## Crystals of the CsCl type and their calculated transverse speed of sound, lattice parameter a and elastic constant C11

The following table covers 11 crystals of the CsCl type. Their transverse speed of sound, lattice parameter a and elastic constant C11 are not measured values but results of rev-vdW-DF2 calculations that I carried out with CP2K.

| crystal | transverse speed of sound (km/s) | a (Å) | C11 (GPa) |
|---|---|---|---|
| LaZn | 2.02 | 3.7610 | 72.9 |
| YZn | 2.44 | 3.5592 | 94.3 |
| ScCd | 2.33 | 3.5200 | 88.1 |
| ScAg | 2.17 | 3.4127 | 107.2 |
| ScZn | 2.97 | 3.3327 | 108.1 |
| ZrZn | 2.57 | 3.3243 | 144.2 |
| ScPt | 1.99 | 3.2825 | 185.3 |
| ScCu | 2.80 | 3.2362 | 135.8 |
| HfOs | 2.63 | 3.2328 | 422.6 |
| TiOs | 3.21 | 3.0817 | 471.8 |
| OsSi | 3.03 | 2.9556 | 574.0 |

- As a tendency, the lattice parameter a and the transverse speed of sound run in opposite directions: the crystals whose lattice parameter a is larger mostly have a transverse speed of sound that is lower.
- Compared with ScPt, YZn has a larger lattice parameter a, 3.5592 Å against 3.2825 Å. Its transverse speed of sound, however, is higher: 2.44 km/s for YZn and 1.99 km/s for ScPt.
- ScZn and HfOs form another exception. In my results the lattice parameter a of ScZn is 3.3327 Å and that of HfOs is 3.2328 Å, making it the larger lattice parameter a of the two. The transverse speed of sound of ScZn, however, is 2.97 km/s, which is higher than the 2.63 km/s found for HfOs.
- The 3 crystals that contain osmium have a mean transverse speed of sound of 2.96 km/s, and the others one of 2.41 km/s.